Below are heat capacity at 300 K, longitudinal speed of sound and transverse speed of sound for 10 crystals of space group Pa-3. All values come from PET-OMAD-S calculations run in UPET 0.3.1.

```
crystal  isobaric heat capacity at 300 K (J/(K·mol of atoms))  longitudinal speed of sound (km/s)  transverse speed of sound (km/s)
FeS2                                                    20.68                                 8.0                               4.9
NiP2                                                    21.17                                 7.4                               4.1
SnO2                                                    19.25                                 6.7                               3.7
OsS2                                                    21.22                                 6.2                               3.6
OsSe2                                                   23.44                                 5.1                               3.0
RuTe2                                                   23.85                                 4.8                               2.8
OsTe2                                                   23.95                                 4.6                               2.7
NiAs2                                                   23.35                                 5.1                               2.7
RhSe2                                                   24.05                                 4.9                               2.5
CuSe2                                                   24.41                                 4.0                               1.9
```

The longitudinal speed of sound ranges from 4.0 km/s for CuSe2 to 8.0 km/s for FeS2. In general, the heat capacity at 300 K decreases as the longitudinal speed of sound increases, though not in every case. The trend does not always hold. FeS2 has a higher longitudinal speed of sound than SnO2 (8.0 km/s against 6.7 km/s), yet its heat capacity at 300 K is higher: 20.68 J/(K·mol of atoms) compared with 19.25 J/(K·mol of atoms). The 3 crystals that contain selenium have a mean longitudinal speed of sound of 4.7 km/s, the others one of 6.1 km/s.